Density, volume per atom and Fermi velocity across crystals of space group Pmma

I ran PBEsol calculations in VASP 6.6.1 for 10 crystals of space group Pmma. The table gives their density, volume per atom and Fermi velocity. The mean atomic mass is not a result of the calculations. It follows from the formula.

| crystal | density (g/cm³) | volume per atom (Å³) | mean Fermi velocity (×10⁵ m/s) | mean atomic mass (u) |
|---|---|---|---|---|
| PtW | 20.88 | 15.065 | 4.0 | 189.46 |
| TaPt | 19.58 | 15.943 | 4.0 | 188.01 |
| TiIr | 13.57 | 14.684 | 4.1 | 120.04 |
| CoPd | 10.83 | 12.674 | 2.7 | 82.68 |
| Bi | 10.44 | 33.246 | 15.1 | 208.98 |
| CoMo | 10.31 | 12.469 | 3.9 | 77.44 |
| NbCd | 9.22 | 18.488 | 3.8 | 102.66 |
| LiNb | 4.85 | 17.078 | 3.9 | 49.92 |
| SiC | 3.13 | 10.638 | 7.4 | 20.05 |
| SrCa | 2.29 | 46.255 | 2.3 | 63.85 |

PtW has the highest density in the table, at 20.88 g/cm³. SrCa has the lowest, at 2.29 g/cm³. Crystals with a higher density mostly have a higher mean atomic mass as well. It is a tendency, not a strict rule. Against this, TaPt has a higher density than Bi (19.58 g/cm³ against 10.44 g/cm³). Its mean atomic mass, 188.01 u, is lower than that of Bi, 208.98 u. You might expect Bi to be denser, given its heavier atoms. It is not. Its volume per atom is 33.246 Å³, while that of TaPt is 15.943 Å³. Density is mass over that volume, and the larger volume wins out. With 10.44 g/cm³ and 10.31 g/cm³, Bi and CoMo are close in density. In mean atomic mass they are not, at 208.98 u against 77.44 u.